Using GPAW 26.7.0 with r2SCAN, defect formation energy, maximum shift of a host atom and outward shift of the neighbours were computed for 12 aluminium vacancies, and these values make up the table below.

```
crystal    crystal structure                                                defect  defect formation energy (eV)  max. shift of a host atom (Å)  mean outward shift of neighbours (Å)
AlF3               ReO3 type                          Al vacancy, cell of 31 atoms                        19.478                          0.007                                 0.007
Al2AsP                   R3m   Al vacancy (next to 1 As and 3 P), cell of 27 atoms                         5.233                          0.184                                 0.055
Al2InBP4                P3m1            Al vacancy (site 2 of 2), cell of 31 atoms                         4.223                          0.235                                -0.042
AlP                     Pa-3                          Al vacancy, cell of 31 atoms                         4.164                          0.540                                 0.131
AlGa2As3              Cmc2_1                          Al vacancy, cell of 23 atoms                         4.155                          0.178                                -0.078
Nb3Al                  Pm-3n                          Al vacancy, cell of 31 atoms                         4.101                          0.019                                 0.012
Al2Ru                 I4/mmm                          Al vacancy, cell of 26 atoms                         2.811                          0.163                                -0.017
YAl2             cubic Laves                          Al vacancy, cell of 23 atoms                         2.315                          0.035                                -0.019
MgAlB4                  Immm                          Al vacancy, cell of 23 atoms                         2.003                          0.043                                 0.015
AlIn2SbP2              P-3m1                          Al vacancy, cell of 23 atoms                         1.908                          0.122                                 0.122
Ta3Al5                P4/mmm  Al vacancy (next to 8 Al and 4 Ta), cell of 31 atoms                         1.070                          0.058                                -0.023
Al                  P6_3/mmc            Al vacancy (site 1 of 2), cell of 35 atoms                         0.771                          0.038                                -0.029
```

Of all entries, the Al vacancy in AlP shows the largest outward shift of the neighbours (0.131 Å), while the Al vacancy in AlGa2As3 shows the smallest (-0.078 Å). No clear connection between outward shift of the neighbours and defect formation energy can be read from these values. The 4 crystals that contain phosphorus have a mean outward shift of the neighbours of 0.067 Å. The others average -0.017 Å. We treat the defects as neutral and take their energies for exchange of atoms with the pure elements.